**Computed effective hole mass, effective electron mass, volume per atom and minimum direct gap of crystals of space group Cm**

This table collects calculated effective hole mass, effective electron mass, volume per atom and minimum direct gap for 9 crystals of space group Cm. The method throughout is r2SCAN+rVV10, and the program is VASP 6.6.1.

\begin{tabular}{lrrrr}
\hline
crystal & hole mass (mₑ) & electron mass (mₑ) & volume per atom (Å³) & minimum direct gap (eV) \\
\hline
Sn3Sb6Te11Se & 0.14 & 0.17 & 32.3 & 0.4 \\
Sn3Bi6Te11Se & 0.19 & 0.15 & 33.8 & 0.7 \\
As4Te3S3 & 0.46 & 0.24 & 25.3 & 0.7 \\
Sb4Te3S3 & 0.35 & 0.35 & 29.0 & 0.8 \\
YSc4GaN6 & 0.56 & 0.29 & 11.7 & 0.8 \\
AlSbP2 & 0.80 & 0.23 & 23.7 & 1.0 \\
Zn4Te3S & 0.29 & 0.17 & 25.9 & 1.1 \\
WMoSe2S2 & 0.85 & 0.58 & 19.5 & 1.5 \\
Nb2O5 & 2.00 & 2.76 & 12.7 & 3.1 \\
\hline
\end{tabular}

Broadly, the effective hole mass moves against the volume per atom: a larger volume per atom mostly goes with a smaller effective hole mass. Compare WMoSe2S2 with YSc4GaN6: the volume per atom of WMoSe2S2 is larger (19.5 Å³ against 11.7 Å³), while its effective hole mass is larger (0.85 mₑ against 0.56 mₑ). This runs against the tendency.